What follows are the calculated formation energy and band gap of 10 crystals that contain aluminium. The method was SCAN, and the program was VASP. The calculations did not produce the mean atomic mass. It follows from the formula of each crystal.

```
crystal            mean atomic mass (u)  formation energy (eV/atom)  band gap (eV)
GaAlSb2 (P3m1)                    85.06                       -0.17           0.25
GaAlAs2 (P3m1)                    61.64                       -0.48           1.01
GaAlP2 (P3m1)                     39.66                       -0.60           1.78
GaAlP2 (R3m)                      39.66                       -0.60           1.85
Al2CoNi (Heusler)                 42.90                       -0.75           0.00
Al2PN (P3m1)                      24.74                       -0.86           0.00
LiAl2Rh (Heusler)                 40.95                       -0.87           0.00
YAl3InN5 (Imm2)                   35.47                       -1.09           1.88
AlBN2 (R3m)                       16.45                       -1.16           3.75
GaAlN2 (P3m1)                     31.18                       -1.16           3.33
```

The 4 crystals that contain nitrogen have a mean formation energy of -1.07 eV/atom. The others average -0.58 eV/atom. Crystals with a higher formation energy tend to have a higher mean atomic mass as well. The tendency does not hold for Al2PN and YAl3InN5. Of the two, Al2PN has the higher formation energy, at -0.86 eV/atom compared with -1.09 eV/atom. But its mean atomic mass of 24.74 u is lower than the 35.47 u of YAl3InN5.